**Calculated mean nearest-neighbour distance and surface energy of films with (010) faces**

For 7 films with (010) faces, the table reports the mean nearest-neighbour distance and surface energy. All entries come from SevenNet-0 calculations that we run in SevenNet.

| crystal | crystal structure | film | mean nearest-neighbour distance (Å) | surface energy (J/m²) |
|---|---|---|---|---|
| MgAl5(010) | C2/m | 5.8 Å | 2.77 | 0.69 |
| Ti9Se2(010) | Pbam | 23.0 Å | 2.67 | 1.23 |
| BaAg2SnS4(010) | I222 | 10.7 Å | 2.54 | 0.18 |
| Sn3PbO8(010) | Cmmm | 3.4 Å | 2.06 | 0.99 |
| Li2AlGaO4(010) | C2/m | 7.1 Å | 1.92 | 1.60 |
| Ge2N2O(010) | Cmc2_1 | 11.7 Å | 1.79 | 1.45 |
| AlAsN2O(010) | Cc | 5.8 Å | 1.74 | 1.45 |

With 2.77 Å, MgAl5(010) reaches the largest mean nearest-neighbour distance of the set. AlAsN2O(010) marks the other end with 1.74 Å. The mean nearest-neighbour distance and the surface energy run in opposite directions: where the mean nearest-neighbour distance is larger, the surface energy is usually lower. One exception is Li2AlGaO4(010): its mean nearest-neighbour distance is larger than that of AlAsN2O(010) (1.92 Å against 1.74 Å), yet its surface energy is higher (1.60 J/m² against 1.45 J/m²).